The following 19 crystals of space group Cmm2 are listed with their mean nearest-neighbour distance, Young's modulus, transverse speed of sound and bulk modulus, as calculated in MACE 0.3.16 with MACE-MPA-0.

| crystal | mean nearest-neighbour distance (Å) | Young's modulus (GPa) | transverse speed of sound (km/s) | bulk modulus (GPa) |
|---|---|---|---|---|
| Ti2Cr2CN3 | 2.0197 | 312.13 | 4.528 | 224.7 |
| TiSiSn2O8 | 1.8962 | 282.65 | 4.448 | 199.8 |
| Ti2GeSnO8 | 1.9460 | 255.02 | 4.353 | 189.7 |
| HfSiGeSnO8 | 1.8744 | 295.29 | 4.121 | 213.7 |
| Mg2TaSb3O12 | 2.0096 | 233.48 | 3.856 | 162.4 |
| Mg2BiSb3O12 | 2.0195 | 204.45 | 3.584 | 148.4 |
| Hf2VMoO8 | 2.0251 | 210.07 | 3.325 | 192.2 |
| SiGePb2O8 | 1.9082 | 202.56 | 3.204 | 155.8 |
| MnFe4Co3 | 2.4435 | 202.05 | 3.079 | 172.4 |
| Ba2CaTi3O9 | 2.0502 | 116.74 | 3.025 | 79.6 |
| Zr2HfTa5Si4 | 2.6647 | 241.68 | 2.916 | 184.7 |
| MnCoF4 | 2.1095 | 87.47 | 2.887 | 85.7 |
| Hf2TaIrO8 | 2.0305 | 213.52 | 2.868 | 217.8 |
| Ga2In2AsP3 | 2.4692 | 84.70 | 2.675 | 69.6 |
| TaNbMo2 | 2.7239 | 219.25 | 2.659 | 260.2 |
| MgZn3Se2S2 | 2.4213 | 67.07 | 2.516 | 59.0 |
| Ga2In2SbP3 | 2.5011 | 74.73 | 2.475 | 62.5 |
| AlIn3Sb2P2 | 2.5600 | 59.05 | 2.162 | 54.6 |
| Cu2Ag2SO | 1.9911 | 12.00 | 0.856 | 60.3 |

The bulk modulus of TaNbMo2, 260.2 GPa, is the highest in the table. That of AlIn3Sb2P2, 54.6 GPa, is the lowest. The table shows a tendency toward a higher Young's modulus in crystals with a higher bulk modulus.

Against the tendency: bulk modulus 217.8 GPa for Hf2TaIrO8 and 189.7 GPa for Ti2GeSnO8, Young's modulus 213.52 GPa and 255.02 GPa. The Young's modulus of Hf2TaIrO8 is thus lower despite its higher bulk modulus. The mean bulk modulus is 62.2 GPa among the 3 crystals that contain indium and 162.9 GPa among the others.